The table below lists the calculated mean nearest-neighbour distance and ionisation energy of 12 films that contain phosphorus, obtained with r2SCAN in VASP.

```
crystal	crystal structure	film	mean nearest-neighbour distance (Å)	ionisation energy (eV)
GaP(11-20)	wurtzite	3.8 Å	2.2771	6.001
Ga2PN(11-20)	R3m	3.5 Å	1.9608	5.930
Al4GaAsP4(010)	Cm	7.8 Å	2.3380	5.862
AlGaIn3P5(11-20)	R3m	4.0 Å	2.3702	5.827
InP(11-20)	wurtzite	6.2 Å	2.5253	5.696
Al2GaAs2P(010)	Imm2	17.8 Å	2.3918	5.527
Al2In3As3P2(010)	Cm	8.3 Å	2.4326	5.526
GaIn3P4(010)	Cm	10.2 Å	2.4418	5.432
Al2SbP(11-20)	R3m	8.3 Å	2.4192	5.365
Ga2In3As3P2(11-20)	R3m	6.2 Å	2.4765	5.312
In5Sb3P2(100)	Imm2	6.6 Å	2.6370	5.035
CaCuP(11-20)	P6_3/mmc	8.0 Å	2.4458	3.679
```

Reading down the column, GaP(11-20) has the highest ionisation energy, 6.001 eV, and CaCuP(11-20) the lowest, 3.679 eV. As a rule, though not without exceptions, a larger mean nearest-neighbour distance goes with a lower ionisation energy in this table. Against the tendency, InP(11-20) combines a larger mean nearest-neighbour distance than Al2SbP(11-20) (2.5253 Å against 2.4192 Å) with an ionisation energy that is higher (5.696 eV against 5.365 eV). Among the crystals, 7 contain gallium. Their mean ionisation energy is 5.699 eV, while that of the others is 5.060 eV.